## Density, maximum zone-centre phonon frequency without LO shift and minimum optical phonon frequency of crystals that contain titanium

Density, maximum zone-centre phonon frequency without LO shift and minimum optical phonon frequency, calculated with PBE in GPAW, for 9 crystals that contain titanium. Values are below.

| crystal | structure | density (g/cm³) | max. phonon at Γ, no LO shift (cm⁻¹) | min. optical phonon at Γ (cm⁻¹) |
|---|---|---|---|---|
| TiSi2O6 | C222 | 2.286 | 1128.1 | −53.32 |
| TiS2 | Fd-3m | 3.142 | 368.0 | −67.53 |
| ZrTiO4 | I-4m2 | 4.301 | 627.3 | −160.64 |
| Ti2SiGe | Pmmm | 5.278 | 354.9 | 81.28 |
| BaTiTe2H2 | Pmm2 | 6.039 | 1293.5 | 54.29 |
| HfTi2C3 | I4/mmm | 7.730 | 666.8 | 175.09 |
| TiPd | Pmma | 8.139 | 235.2 | 75.90 |
| TiMo3 | Pm-3n | 8.710 | 278.8 | 119.10 |
| TiRu2Mo | P4/mmm | 9.760 | 274.8 | 126.36 |

The density of TiRu2Mo is the highest here, 9.760 g/cm³. That of TiSi2O6 is the lowest, 2.286 g/cm³. Trend: higher minimum optical phonon frequency, higher density. It holds for most rows, not all. One case that does not fit: TiSi2O6 against ZrTiO4. The minimum optical phonon frequency of TiSi2O6 is higher (−53.32 cm⁻¹ against −160.64 cm⁻¹). Its density is lower (2.286 g/cm³ against 4.301 g/cm³). Reading the phonon table: negative entries mark imaginary frequencies. Where one appears, the structure is not stable in this form.